Calculated formation energy, mean nearest-neighbour distance and density in crystals that contain sulfur

Calculations with r2SCAN+rVV10 in VASP gave formation energy, mean nearest-neighbour distance and density for 16 crystals that contain sulfur. The table collects the results. No calculation enters the mean atomic mass. It is fixed by the composition.

```
crystal             formation energy (eV/atom)  mean nearest-neighbour distance (Å)  mean atomic mass (u)  density (g/cm³)
LuTaSe2S2 (Pm)                           -1.46                               2.5239                    96             6.75
WMo3S8 (Imm2)                            -1.04                               2.4039                    61             5.57
Ta2ZnS4 (P-3m1)                          -1.06                               2.4761                    79             7.61
Zr3HfS8 (P-4m2)                          -1.64                               2.5329                    59             4.79
Sn8Te5S3 (Cm)                            -0.35                               2.7456                   105             5.85
Ga2TeS2 (I4_1md)                         -0.72                               2.3421                    66             4.35
Ti2CS2 (I4/mmm)                          -0.95                               2.2327                    34             3.22
TaCrSe2S2 (P3m1)                         -0.78                               2.4299                    76             6.53
HfPdS4 (P2/m)                            -1.03                               2.4418                    69             5.60
Cr2SCl2O (Pmm2)                          -1.47                               2.2288                    37             3.40
ZrHfS4 (P3m1)                            -1.87                               2.5516                    66             4.83
TaMoS4 (Pmmn)                            -1.15                               2.4247                    68             5.95
In8WSe6S (P3m1)                          -0.33                               2.6243                   101             5.95
GeSeS (P6_3mc)                           -0.24                               2.4692                    61             4.76
HfWSeS3 (P3m1)                           -1.16                               2.4971                    90             7.23
Mo4Te3Se3S2 (P3m1)                       -0.61                               2.5597                    89             6.80
```

Crystals with a higher mean atomic mass mostly have a larger mean nearest-neighbour distance as well. The rule has exceptions. The tendency fails for TaCrSe2S2 and Zr3HfS8. The mean atomic mass is 76 u for TaCrSe2S2 and 59 u for Zr3HfS8. The mean nearest-neighbour distance is 2.4299 Å for TaCrSe2S2 and 2.5329 Å for Zr3HfS8, so that of TaCrSe2S2 is smaller. At 2.7456 Å, Sn8Te5S3 has the largest mean nearest-neighbour distance in the table. At the other end stands Cr2SCl2O, with 2.2288 Å. Whether these crystals can all be made is not shown by such calculations. Some are purely hypothetical.